Here 9 crystals of space group P2/m that contain selenium are set out with their lattice parameter b and lattice parameter a. None of these figures is measured: each was computed with rev-vdW-DF2 in CP2K.

<table>
<tr><th>crystal</th><th>b (Å)</th><th>a (Å)</th></tr>
<tr><td>HfTaSe4</td><td>3.60</td><td>6.220</td></tr>
<tr><td>SiSnSe2S2</td><td>3.64</td><td>6.054</td></tr>
<tr><td>HfSeS</td><td>3.68</td><td>6.052</td></tr>
<tr><td>TaSnSe4</td><td>3.70</td><td>6.033</td></tr>
<tr><td>ZrPtSe2S2</td><td>3.70</td><td>6.033</td></tr>
<tr><td>HfPtSe2S2</td><td>3.68</td><td>6.006</td></tr>
<tr><td>HfPdSe4</td><td>3.77</td><td>5.994</td></tr>
<tr><td>TiPtSe2S2</td><td>3.56</td><td>5.870</td></tr>
<tr><td>PtWSe4</td><td>3.57</td><td>5.665</td></tr>
</table>

The lattice parameter a is largest for HfTaSe4 (6.220 Å) and smallest for PtWSe4 (5.665 Å). Knowing the lattice parameter b of a crystal in this table tells us little about its lattice parameter a. The series TiPtSe2S2 5.870 Å, ZrPtSe2S2 6.033 Å, HfPtSe2S2 6.006 Å shows no steady trend in the lattice parameter a as one element is replaced by the next one down its group. Averaged over the 4 crystals that contain platinum, the lattice parameter a comes to 5.894 Å, compared with 6.071 Å for the rest.